Table of minimum optical phonon frequency, maximum zone-centre phonon frequency without LO shift and mean nearest-neighbour distance for crystals that contain arsenic

Each row of the table is one of 9 crystals that contain arsenic. The columns give minimum optical phonon frequency, maximum zone-centre phonon frequency without LO shift and mean nearest-neighbour distance, calculated with PET-OMat-S+D3(BJ) and the program UPET.

| crystal | structure | min. optical phonon at Γ (cm⁻¹) | max. phonon at Γ, no LO shift (cm⁻¹) | mean nearest-neighbour distance (Å) |
|---|---|---|---|---|
| Al6GaSbAs6 | R3m | 35.88 | 385 | 2.4662 |
| AlInAsN3 | P2_1 | 61.90 | 789 | 1.9125 |
| GaIn2Sb2As | P3m1 | 30.01 | 209 | 2.6609 |
| AlGa7As6P2 | R3 | 70.29 | 403 | 2.3996 |
| Ag2BiAsS4 | C2/m | -146.89 | 273 | 2.6630 |
| AlGa4As5 | I-4 | 84.05 | 350 | 2.4571 |
| Ga2CdSnAs4 | I-42m | 38.33 | 239 | 2.5209 |
| GaInBiAs | R3m | 30.82 | 235 | 2.5811 |
| AlB7As8 | Imm2 | -235.66 | 971 | 1.9808 |

For Ag2BiAsS4 the mean nearest-neighbour distance is 2.6630 Å, the largest value in the table. For AlInAsN3 it is 1.9125 Å, the smallest value. There is a general trend between the maximum zone-centre phonon frequency without LO shift and the mean nearest-neighbour distance. It is not strict, but a higher maximum zone-centre phonon frequency without LO shift mostly means a smaller mean nearest-neighbour distance. Ag2BiAsS4 and GaInBiAs run against this tendency. Although Ag2BiAsS4 has the higher maximum zone-centre phonon frequency without LO shift (273 cm⁻¹, compared with 235 cm⁻¹ for GaInBiAs), its mean nearest-neighbour distance of 2.6630 Å is larger than the 2.5811 Å of GaInBiAs. Look at the signs of the phonon frequencies in the table. A negative value marks an imaginary frequency. Such a frequency tells us that this form of the structure is not stable.